Table of volume per atom and Debye temperature across crystals of space group Cmmm

Using MACE-MPA-0 in MACE, we computed the volume per atom and Debye temperature of 9 crystals of space group Cmmm. The table summarizes what came out.

<table>
<tr><th>crystal</th><th>volume per atom (Å³)</th><th>elastic Debye temperature (K)</th></tr>
<tr><td>YAl3N4</td><td>10.135</td><td>831</td></tr>
<tr><td>HfTaNb2C4</td><td>11.588</td><td>640</td></tr>
<tr><td>Fe4Co3Ni</td><td>11.684</td><td>481</td></tr>
<tr><td>Hf2GeSnO8</td><td>11.921</td><td>513</td></tr>
<tr><td>MgZnO2</td><td>12.815</td><td>389</td></tr>
<tr><td>Fe4PdRu</td><td>13.210</td><td>333</td></tr>
<tr><td>GdCo4Ni</td><td>13.915</td><td>362</td></tr>
<tr><td>TaSeO</td><td>16.820</td><td>343</td></tr>
<tr><td>SnPb3Te4</td><td>34.764</td><td>168</td></tr>
</table>

The volume per atom spans a range from 10.135 Å³ for YAl3N4 up to 34.764 Å³ for SnPb3Te4. Sorting by volume per atom and by Debye temperature gives broadly opposite orders, since crystals with a larger volume per atom tend to have a lower Debye temperature. Hf2GeSnO8 and Fe4Co3Ni go against this tendency. The volume per atom of Hf2GeSnO8 (11.921 Å³) is larger than that of Fe4Co3Ni (11.684 Å³), yet its Debye temperature (513 K) is higher than the Debye temperature of Fe4Co3Ni (481 K).